# Calculated volume per atom and density of crystals that contain copper

For 10 crystals that contain copper, the volume per atom and density were calculated with PBEsol using VASP 6.6.1. The results are tabulated below.

| crystal | structure | volume per atom (Å³) | density (g/cm³) |
|---|---|---|---|
| Cs2CuBiCl6 | Fm-3m | 27.838 | 4.48 |
| GaInCuAgSe4 | I-4 | 24.224 | 5.76 |
| Al3InCu2Au2Te8 | C2 | 28.864 | 6.25 |
| TaCu3As2I2 | Imm2 | 24.129 | 6.67 |
| CuSnO2 | P2_1/m | 12.971 | 6.86 |
| Al5Ni2Cu2Ir | Cm | 13.578 | 6.99 |
| Mn9Cu3CN2 | P-3m1 | 10.479 | 7.66 |
| GaCu6Sn | Pmm2 | 12.954 | 9.13 |
| Ni2CuSn | R3m | 12.860 | 9.67 |
| Co2Cu3IrWMo | Pm | 12.451 | 13.01 |

Across the table, the volume per atom ranged from 10.479 Å³ for Mn9Cu3CN2 to 28.864 Å³ for Al3InCu2Au2Te8. Where the density was higher, the volume per atom was usually smaller. Against this, Ni2CuSn had a higher density than Mn9Cu3CN2 (9.67 g/cm³ and 7.66 g/cm³), while its volume per atom was larger (12.860 Å³ and 10.479 Å³). Ni2CuSn was denser than Mn9Cu3CN2 even though it had the larger volume per atom. The reason was that its atoms were heavier on average, at 74.9 u against 48.3 u. Density is the mean atomic mass divided by the volume per atom, so the heavier atoms more than offset the extra room.